## Calculated maximum shift of a host atom and outward shift of the neighbours for a set of point defects in crystals that contain magnesium

This screening covered 10 point defects in crystals that contain magnesium. Their maximum shift of a host atom and outward shift of the neighbours were computed with SevenNet-l3i5 in SevenNet and are collected in the table.

```
crystal       crystal structure                                                defect  max. shift of a host atom (Å)  mean outward shift of neighbours (Å)
Mg2Zr3O8                 P6_3mc                          Zr vacancy, cell of 25 atoms                           0.91                                 0.278
MgZnO2                     P3m1            Zn vacancy (site 1 of 2), cell of 31 atoms                           0.43                                 0.243
MgZn5O6                      Cm            Zn vacancy (site 5 of 5), cell of 35 atoms                           0.42                                 0.254
Mg5ZnO6                    Amm2             O vacancy (site 5 of 6), cell of 47 atoms                           0.35                                -0.026
Mg3Zn2CdO6                   Pm     Cd-on-Mg antisite (site 1 of 3), cell of 24 atoms                           0.23                                 0.174
Mg2Zn4Te3Se3               P3m1  Mg vacancy (next to 3 Se and 1 Te), cell of 35 atoms                           0.19                                -0.109
Ba3MgNb2O9                P-3m1   O vacancy (next to 1 Mg and 1 Nb), cell of 29 atoms                           0.19                                 0.170
MgZn2S3                    P3m1                   Zn-on-Mg antisite, cell of 24 atoms                           0.09                                -0.069
Mg3MnZn2O6                 P3m1     Mg-on-Zn antisite (site 2 of 2), cell of 36 atoms                           0.03                                -0.016
MgZn4Cd3O8                 P3m1     Mg-on-Zn antisite (site 2 of 2), cell of 32 atoms                           0.01                                -0.010
```

In this set, a larger outward shift of the neighbours generally comes with a larger maximum shift of a host atom, although the relation is not strict. Compare the Mg-on-Zn antisite in MgZn4Cd3O8 and the Mg vacancy in Mg2Zn4Te3Se3. The outward shift of the neighbours of the Mg-on-Zn antisite in MgZn4Cd3O8 (-0.010 Å) is larger than that of the Mg vacancy in Mg2Zn4Te3Se3 (-0.109 Å), but the maximum shift of a host atom of the Mg-on-Zn antisite in MgZn4Cd3O8 (0.01 Å) is smaller than that of the Mg vacancy in Mg2Zn4Te3Se3 (0.19 Å). The O vacancy in Ba3MgNb2O9 and the O vacancy in Mg5ZnO6 also go against the tendency: the O vacancy in Ba3MgNb2O9 has the larger outward shift of the neighbours (0.170 Å against -0.026 Å), yet its maximum shift of a host atom is smaller than that of the O vacancy in Mg5ZnO6 (0.19 Å against 0.35 Å). The Mg vacancy in Mg2Zn4Te3Se3 and the Zr vacancy in Mg2Zr3O8 mark the lower and upper limits of the outward shift of the neighbours, with -0.109 Å and 0.278 Å respectively.